# Crystals of space group C2/m and their density and volume per atom

Listed here are 10 crystals of space group C2/m with their density and volume per atom. All values were calculated with PW91 in SIESTA.

\begin{tabular}{lrr}
\hline
crystal & density (g/cm³) & volume per atom (Å³) \\
\hline
Sn6Se5S & 5.65 & 27.909 \\
Ge6Se5S & 5.19 & 23.015 \\
Ta2I & 12.38 & 21.858 \\
Ta2Br & 12.44 & 19.654 \\
Ta2Cl & 12.06 & 18.233 \\
TiW4 & 16.09 & 16.161 \\
BaMoAs2O8 & 4.53 & 15.615 \\
V2Cd2O7 & 4.59 & 14.432 \\
Cu2AgIr & 12.40 & 14.299 \\
Zn13Fe & 7.72 & 13.924 \\
\hline
\end{tabular}

In this set of crystals, the density does not follow the volume per atom in any clear way. For reference, the density is the mean atomic mass (in u) divided by the volume per atom (in Å³), times 1.6605 for a result in g/cm³. Down one group of the periodic table, with all else unchanged, the volume per atom increases at every step: Ta2Cl 18.233 Å³, Ta2Br 19.654 Å³, Ta2I 21.858 Å³.